### Mean nearest-neighbour distance and Young's modulus of crystals of space group P2/m

For 16 crystals of space group P2/m I calculated mean nearest-neighbour distance and Young's modulus with PET-OMat-S. The runs were done in UPET, and the results are in the table.

| crystal | mean nearest-neighbour distance (Å) | Young's modulus (GPa) |
|---|---|---|
| Pb6TeSe2S3 | 3.07 | 60.2 |
| SrYbMg4Sb4 | 2.93 | 51.6 |
| CdAuPdPt | 2.86 | 106.2 |
| TiNb5 | 2.83 | 55.7 |
| Ge3SeS2 | 2.74 | 85.4 |
| In6CoCu2Ag3 | 2.73 | 56.6 |
| Al7Co | 2.66 | 67.8 |
| Ti3NbAl6Ni2 | 2.58 | 147.2 |
| Na4MnNiCl8 | 2.57 | 32.0 |
| Co5Pt | 2.49 | 239.6 |
| Cr3CoAs4 | 2.47 | 119.5 |
| Cr7W | 2.46 | 300.5 |
| NiIrRu2Si8 | 2.41 | 121.3 |
| SrMgZnN2 | 2.25 | 170.7 |
| ZrTi2VN4 | 2.14 | 358.1 |
| CrRuB8 | 1.82 | 446.4 |

Of all entries, CrRuB8 has the highest Young's modulus, at 446.4 GPa. Na4MnNiCl8 has the lowest, at 32.0 GPa. Sorting by mean nearest-neighbour distance roughly reverses the order by Young's modulus, with a larger mean nearest-neighbour distance usually meaning a lower Young's modulus. CdAuPdPt and Na4MnNiCl8 do not fit the tendency. The mean nearest-neighbour distance of CdAuPdPt is larger (2.86 Å against 2.57 Å), while its Young's modulus is higher (106.2 GPa against 32.0 GPa). With mean nearest-neighbour distance at 2.47 Å and 2.46 Å, Cr3CoAs4 and Cr7W are almost equal there, yet their Young's modulus differs: 119.5 GPa against 300.5 GPa.